Computed ionisation energy, electron affinity and band gap for sheets that contain tellurium

For 9 sheets that contain tellurium, ionisation energy, electron affinity and band gap were calculated with HSEsol, using VASP. The results are tabulated below. Before this step, each structure was relaxed with rev-vdW-DF2.

```
crystal                        form  ionisation energy (eV)  electron affinity (eV)  band gap (eV)
WTe2                   single layer                   5.101                     3.5          1.600
Mo2Te3Se                   2 layers                   5.006                     3.7          1.331
MoTe2       turned 180°, Te over Te                   5.304                     3.7          1.562
SnTe                   single layer                   4.713                     3.9          0.819
GeBi2Te4               single layer                   5.595                     4.2          1.349
GeSnSb4Te8                 2 layers                   4.820                     4.3          0.562
PbSb2Te4       parallel, Te over Te                   5.247                     4.3          0.922
SnSb2Te4                   2 layers                   4.959                     4.4          0.522
CrGeTe3                    2 layers                   5.386                     4.5          0.931
```

The largest band gap in the table belongs to WTe2 (1.600 eV), the smallest to SnSb2Te4 (0.522 eV). A larger electron affinity generally goes with a smaller band gap, though not in every case. Compare CrGeTe3 and GeSnSb4Te8: electron affinity is 4.5 eV and 4.3 eV, band gap is 0.931 eV and 0.562 eV. So CrGeTe3 has the larger electron affinity but the larger band gap. The 3 crystals that contain tin have a mean band gap of 0.634 eV. The others average 1.282 eV.